### Calculated mean nearest-neighbour distance and density of crystals of space group Fmm2

For 12 crystals of space group Fmm2, the mean nearest-neighbour distance and density were calculated with r2SCAN. The calculations were performed with VASP, and the results are collected in the table. The column for the mean atomic mass contains no calculated results, since this quantity is determined by the formula.

\begin{tabular}{lrrr}
\hline
crystal & mean nearest-neighbour distance (Å) & density (g/cm³) & mean atomic mass (u) \\
\hline
Au12Pb3Sb & 2.86 & 15.36 & 194.2 \\
CsRbPt3S4 & 2.65 & 6.48 & 103.5 \\
Nb2WMo2 & 2.74 & 11.25 & 112.3 \\
Al3Cu2Ag & 2.50 & 5.93 & 52.7 \\
KNaPdF4 & 2.17 & 3.64 & 34.9 \\
Ta2Nb2W & 2.79 & 13.85 & 146.3 \\
Ru & 2.59 & 12.25 & 101.1 \\
Cs2Au2I5Br & 2.93 & 5.51 & 137.4 \\
TaNb3N4 & 2.22 & 9.87 & 64.5 \\
Au12Bi3Sb & 2.87 & 15.50 & 194.5 \\
Ti2AlNiCu12 & 2.51 & 8.07 & 59.0 \\
Zn2SnPbSb2As2 & 2.58 & 6.07 & 106.3 \\
\hline
\end{tabular}

The largest mean nearest-neighbour distance in the table is found for Cs2Au2I5Br, at 2.93 Å, and the smallest for KNaPdF4, at 2.17 Å. The mean nearest-neighbour distances and mean atomic masses in the table are broadly correlated: crystals with a larger mean nearest-neighbour distance mostly show a higher mean atomic mass. One deviation from the trend is found when Cs2Au2I5Br is compared with Au12Pb3Sb: with a larger mean nearest-neighbour distance (2.93 Å against 2.86 Å), Cs2Au2I5Br nevertheless has a mean atomic mass that is lower (137.4 u against 194.2 u).